Calculations with PET-OMAD-S in UPET gave density and volume per atom for 18 crystals that contain aluminium. The results are listed below. The mean atomic mass is not a calculated result. It follows from the formula.

```
crystal             mean atomic mass (u)  density (g/cm³)  volume per atom (Å³)
HfAl2PbO6 (R32)                     53.6              8.5                10.404
Mo2AlN (P6_3/mmc)                   58.2              7.7                12.553
AlAg (Pmmn)                         67.4              7.0                16.087
LaYAl2O6 (R32)                      37.8              5.9                10.581
AlCu (CsCl type)                    45.3              5.8                12.905
La2AlSi (Amm2)                      83.2              5.2                26.516
AlGa3P2N2 (I4/mmm)                  40.8              5.2                13.021
YAlGa2N4 (Pm)                       38.9              5.1                12.614
AlSb (Cm)                           74.4              5.1                24.358
AlGa7As5P3 (Pm)                     61.4              4.7                21.726
GaAlAs2 (Pmc2_1)                    61.6              4.5                22.830
Sc7AlN8 (Cmmm)                      28.4              4.4                10.809
Sc3AlN4 (P2/m)                      27.2              4.3                10.499
Al2GaIn3AsP5 (Cm)                   58.2              4.2                23.126
AlGa5P6 (C222)                      46.8              3.9                20.169
AlBN2 (Pca2_1)                      16.5              3.5                 7.809
TiAl3 (P4/mmm)                      32.2              3.3                16.047
Al4GaSbP4 (Cm)                      42.3              3.2                21.822
```

Sorted by volume per atom, the crystals show a mostly rising mean atomic mass. A crystal with a larger volume per atom usually has a higher mean atomic mass. TiAl3 and HfAl2PbO6 break the trend. The volume per atom is larger for TiAl3 (16.047 Å³) than for HfAl2PbO6 (10.404 Å³). The mean atomic mass is lower for TiAl3 (32.2 u) than for HfAl2PbO6 (53.6 u). La2AlSi has the largest volume per atom in the table, 26.516 Å³. The smallest volume per atom belongs to AlBN2, with 7.809 Å³. The volume per atom is almost equal for AlAg (16.087 Å³) and TiAl3 (16.047 Å³). The mean atomic mass is not: 67.4 u for AlAg, 32.2 u for TiAl3.